Below are Debye temperature, minimum optical phonon frequency, formation energy and volume per atom for 14 crystals of space group C222. All numbers come from SevenNet-l3i5 calculations run in SevenNet.

```
crystal      elastic Debye temperature (K)  min. optical phonon at Γ (cm⁻¹)  formation energy (eV/atom)  volume per atom (Å³)
ZrTi2NbO8                            385.8                            60.81                      -2.940                13.062
ZrHfGe2O8                            429.1                            75.55                      -2.414                12.823
Hf2CoNi3Si4                          352.4                            48.61                      -0.771                13.587
HfTi3Si8                             479.4                           121.89                      -0.569                14.638
Ta2NbSi6                             441.0                           107.76                      -0.504                14.718
W2MoSi6                              417.7                            92.19                      -0.360                13.612
HfTa2Ge6                             336.0                            96.15                      -0.314                16.887
Ta3Si2Ge4                            360.0                           101.37                      -0.296                15.911
NiPdSn8                              128.7                            34.99                      -0.169                23.967
TiCr2Ge6                             360.9                            88.47                      -0.127                14.821
CoNiSn8                              151.2                            39.54                      -0.087                22.980
NiCuSn8                              123.2                            31.43                      -0.042                24.020
CoCuSn8                              134.1                            35.30                      -0.038                23.746
GaInSb2                              174.3                            30.03                       0.025                26.247
```

Sorting by minimum optical phonon frequency puts the crystals roughly, but not strictly, in order of rising Debye temperature. Compare HfTa2Ge6 with ZrTi2NbO8. The minimum optical phonon frequency of HfTa2Ge6 is 96.15 cm⁻¹, that of ZrTi2NbO8 60.81 cm⁻¹, and yet the Debye temperature of HfTa2Ge6 (336.0 K) is lower than that of ZrTi2NbO8 (385.8 K). At 479.4 K, the Debye temperature of HfTi3Si8 is the highest in the set, while NiCuSn8 sits at the bottom with 123.2 K.